**Mean nearest-neighbour distance and minimum direct gap of films with (001) faces that contain oxygen: calculated values**

The table lists the mean nearest-neighbour distance and minimum direct gap of 17 films with (001) faces that contain oxygen, calculated with PBEsol in VASP 6.6.1.

```
crystal         crystal structure                     film  mean nearest-neighbour distance (Å)  minimum direct gap (eV)
Ba2ZnO3(001)                 C2/c                    6.2 Å                                2.133                    2.238
TaAlO4(001)                  P2/c                    9.8 Å                                1.866                    2.957
ZnSnO3(001)                  C2/m                    7.5 Å                                1.953                    1.777
MgHf2O5(001)                 Cmcm                   10.4 Å                                1.954                    3.833
ZrGeO4(001)                I4_1/a                   10.5 Å                                1.835                    3.904
LiInSi2O6(001)               C2/c                   10.1 Å                                1.690                    1.649
Hf2Sn3O10(001)                  –   8 Å, Hf at the surface                                1.991                    1.680
LaLuO3(001)                  Pnma                    8.7 Å                                2.192                    3.260
ZnO(001)                rock salt                   12.8 Å                                2.127                    2.197
TiO2(001)                    Pbcn                    7.3 Å                                1.849                    2.161
HfO2(001)                I4_1/amd                    5.2 Å                                2.042                    4.072
BiVO4(001)                 I4_1/a                    5.8 Å                                1.813                    2.702
Mg3Ge2O5(001)                   –  10 Å, Ge at the surface                                2.069                    2.528
BaO2(001)                  I4/mmm                    6.9 Å                                1.870                    2.292
PbO2(001)                  rutile                    3.4 Å                                2.087                    1.169
Ta2O5(001)                   C2/c                    8.1 Å                                1.847                    2.978
ScTaO4(001)                  P2_1                   10.3 Å                                1.988                    3.358
```

Within this set of crystals, the mean nearest-neighbour distance showed no clear dependence on the minimum direct gap. The largest minimum direct gap in the table was found for HfO2(001), at 4.072 eV, and the smallest for PbO2(001), at 1.169 eV.